Lattice parameter a, density and formation energy of crystals of space group Imm2 that contain arsenic

For 7 crystals of space group Imm2 that contain arsenic I give here the lattice parameter a, density and formation energy. The values come from my own calculations with r2SCAN+D3(BJ)-ATM, run in the unnamed plane-wave code.

```
crystal      a (Å)  density (g/cm³)  formation energy (eV/atom)
In5SbAs4     4.368              5.6                      −0.333
Ga5SbAs4     4.062              5.4                      −0.384
Ga2InAs3     4.087              5.5                      −0.411
Al2Ga2InAs5  4.053              4.8                      −0.484
AlGa2As3     3.999              4.8                      −0.498
Al5SbAs4     4.071              3.9                      −0.517
Nb2AsP       3.367              7.3                      −0.975
```

I find the largest lattice parameter a for In5SbAs4 and the smallest for Nb2AsP, at 4.368 Å and 3.367 Å respectively. A larger lattice parameter a mostly goes with a higher formation energy in this table. The tendency does not hold for Al5SbAs4 and Al2Ga2InAs5: with 4.071 Å the lattice parameter a of Al5SbAs4 is larger than the 4.053 Å of Al2Ga2InAs5, while the formation energy of Al5SbAs4, −0.517 eV/atom, is lower than that of Al2Ga2InAs5, −0.484 eV/atom. The lattice parameter a changes direction along the series Al5SbAs4 4.071 Å, Ga5SbAs4 4.062 Å, In5SbAs4 4.368 Å, in which only one element moves down its group. The 3 crystals that contain indium have a mean lattice parameter a of 4.169 Å. The others average 3.875 Å.